We calculated the band gap, formation energy, mean nearest-neighbour distance and density of 12 crystals that contain sulfur with BEEF-vdW. The runs were done in VASP 6.6.1. The table shows the results.

| crystal | band gap (eV) | formation energy (eV/atom) | mean nearest-neighbour distance (Å) | density (g/cm³) |
|---|---|---|---|---|
| AgHgSI (Pmma) | 1.2 | −0.27 | 2.64 | 6.055 |
| Pb2Se3S (Fmm2) | 0.0 | −0.36 | 2.62 | 6.837 |
| CdS (P4_2/mnm) | 1.3 | −0.66 | 2.56 | 4.283 |
| AgHgSCl (Pmma) | 1.4 | −0.38 | 2.55 | 5.569 |
| PbSeS (Ima2) | 0.2 | −0.36 | 2.54 | 6.598 |
| ZnAg2SnSe3S (Cm) | 0.0 | −0.37 | 2.50 | 5.145 |
| Mg2Al2Te2S3 (P-3m1) | 2.4 | −1.04 | 2.45 | 3.307 |
| MgS (P4_2/mnm) | 3.5 | −1.51 | 2.45 | 1.939 |
| ZnCu2SnSe2S2 (Fmm2) | 0.0 | −0.45 | 2.40 | 4.884 |
| Cu2HgSiTeSeS2 (Cm) | 0.2 | −0.26 | 2.34 | 5.529 |
| ZnS (P4_2/mnm) | 2.2 | −0.83 | 2.34 | 3.753 |
| BeS (P4_2/mnm) | 3.6 | −1.06 | 2.09 | 2.239 |

The largest value of the formation energy is −0.26 eV/atom, for Cu2HgSiTeSeS2. The smallest is −1.51 eV/atom, for MgS. Crystals with a higher formation energy mostly have a higher density.

The tendency does not hold for Cu2HgSiTeSeS2 and Pb2Se3S. The formation energy of Cu2HgSiTeSeS2 is higher (−0.26 eV/atom, against −0.36 eV/atom for Pb2Se3S). Its density is lower (5.529 g/cm³, against 6.837 g/cm³). The 5 crystals that contain selenium have a mean formation energy of −0.36 eV/atom. The others have a mean of −0.82 eV/atom.